For 15 films with (110) faces, the mean nearest-neighbour distance and ionisation energy given below were calculated at the PBEsol level using Quantum ESPRESSO.

```
crystal        crystal structure                     film  mean nearest-neighbour distance (Å)  ionisation energy (eV)
SiGeO4(110)               C222_1                   10.0 Å                               1.6611                     8.1
ZrTiO4(110)               Pmc2_1                   10.7 Å                               1.8759                     7.4
InAlN2(110)                I-42d                    5.0 Å                               1.8900                     5.1
Ba2MgSO6(110)              Fm-3m                    5.5 Å                               1.9228                     4.8
YNbO4(110)                  C2/c                    9.5 Å                               1.9433                     5.3
TiC(110)             zinc blende                    8.3 Å                               1.9800                     3.5
SnO2(110)                 rutile                   10.1 Å                               2.0275                     7.3
ScAlN2(110)               P4/mmm                    4.3 Å                               2.0408                     3.5
NbN(110)                  I4_1md                    5.1 Å                               2.1109                     3.1
Al2AsP(110)               Pmn2_1                    6.8 Å                               2.3386                     5.6
PtSnS4(110)                 Imma                   10.2 Å                               2.3692                     5.8
LiCl(110)              rock salt                    9.0 Å                               2.4280                     6.6
RbNaF2(110)               P4/mmm                   13.2 Å                               2.4804                     5.6
BaS(110)                       –  11 Å, Ba at the surface                               3.0706                     3.8
CsBr(110)              CsCl type                   12.0 Å                               3.6251                     5.2
```

In terms of ionisation energy, SiGeO4(110) (8.1 eV) and NbN(110) (3.1 eV) mark the two ends of the range. For these crystals, ionisation energy and mean nearest-neighbour distance vary largely independently of one another. With ionisation energy values of 5.3 eV and 5.2 eV, YNbO4(110) and CsBr(110) are close in this respect. Their mean nearest-neighbour distance, however, is 1.9433 Å and 3.6251 Å respectively.